Results for films that contain tellurium: minimum direct gap and electron affinity

Listed are 12 films that contain tellurium with their minimum direct gap and electron affinity, each calculated with SCAN in VASP. The crystal structures had been relaxed beforehand with r2SCAN.

| crystal | crystal structure | film | minimum direct gap (eV) | electron affinity (eV) |
|---|---|---|---|---|
| Zn2TeS(11-20) | R3m | 4.0 Å | 3.044 | 2.92 |
| MgTe(10-10) | wurtzite | 11.9 Å | 3.007 | 3.05 |
| Cd2TeSe(11-20) | P3m1 | 4.4 Å | 2.479 | 3.46 |
| NaLaTe2(10-10) | R-3m | 7.9 Å | 1.983 | 3.57 |
| CdTe(11-20) | wurtzite | 9.2 Å | 1.905 | 3.73 |
| Cs2TeI6(111) | Fm-3m | 13.4 Å | 1.738 | 4.27 |
| ZnHgTeSe(11-20) | P3m1 | 6.5 Å | 1.531 | 4.18 |
| Cd2HgTeS2(11-20) | P3m1 | 8.6 Å | 1.406 | 4.37 |
| Cd2HgTe2Se(11-20) | P3m1 | 6.8 Å | 1.224 | 4.22 |
| Cd2HgTe2S(010) | Imm2 | 8.9 Å | 1.089 | 4.26 |
| Hg3TeS2(11-20) | P3m1 | 8.8 Å | 0.841 | 4.60 |
| Ag4TeSe(010) | Pc | 8.7 Å | 0.729 | 4.27 |

Where the minimum direct gap is larger, the electron affinity is mostly smaller. A counterexample is Cs2TeI6(111), whose minimum direct gap of 1.738 eV is larger than the 1.224 eV of Cd2HgTe2Se(11-20), while its electron affinity, 4.27 eV, is larger than the 4.22 eV found for Cd2HgTe2Se(11-20).

The 5 crystals that contain mercury have a mean electron affinity of 4.33 eV, the others one of 3.61 eV. Of the crystals listed, Hg3TeS2(11-20) has the largest electron affinity, at 4.60 eV, and Zn2TeS(11-20) the smallest electron affinity, at 2.92 eV.